We calculated the formation energy, mean nearest-neighbour distance and density of 14 crystals that contain selenium with LDA, using GPAW. The table collects the results. The mean atomic mass is not a calculated result. It follows from the formula.

| crystal | structure | formation energy (eV/atom) | mean nearest-neighbour distance (Å) | mean atomic mass (u) | density (g/cm³) |
|---|---|---|---|---|---|
| GeSn2Se2S | P3m1 | -0.3925 | 2.7719 | 83 | 5.960 |
| LiGaSe2 | I-42d | -0.8913 | 2.4209 | 59 | 4.361 |
| Pb4Te2SeS | C2/m | -0.4510 | 3.0133 | 149 | 8.552 |
| ScNbSe4 | P-6m2 | -0.9538 | 2.6154 | 76 | 5.843 |
| ZnSe2 | P6_3/mmc | -0.0593 | 2.5459 | 74 | 6.396 |
| MgHgSe2 | P-6m2 | -0.6329 | 2.6080 | 96 | 6.220 |
| Zn6TeSe5 | R3 | -0.6106 | 2.4218 | 76 | 5.675 |
| AgSe | Cccm | 0.0311 | 2.5275 | 93 | 6.511 |
| Ca2Zn2SeS3 | P3m1 | -1.2925 | 2.3949 | 48 | 3.289 |
| Be6TeSe5 | Cm | -0.7308 | 2.2149 | 48 | 4.624 |
| Pt3Se4S2 | Cm | -0.4542 | 2.4368 | 107 | 9.745 |
| CdCu2SnSe2S2 | Fmm2 | -0.4203 | 2.3386 | 73 | 5.583 |
| Nb2Se5 | Pmmn | -0.3848 | 2.3830 | 83 | 4.921 |
| SiGe3Se4S4 | P1 | -0.3713 | 2.2295 | 58 | 4.064 |

Crystals with a higher mean atomic mass mostly have a higher density too. Compare Nb2Se5 and ZnSe2. The mean atomic mass of Nb2Se5 is higher, 83 u against 74 u, but its density is lower: 4.921 g/cm³ against 6.396 g/cm³. Volume per atom: 27.99 Å³ for Nb2Se5, 19.33 Å³ for ZnSe2. Density is mean atomic mass over this volume, so although the atoms of Nb2Se5 are heavier, the larger volume makes it the less dense of the two. The density ranges from 3.289 g/cm³ for Ca2Zn2SeS3 up to 9.745 g/cm³ for Pt3Se4S2. Measured volumes are usually slightly larger than those from LDA, so the densities here are likely slightly too high.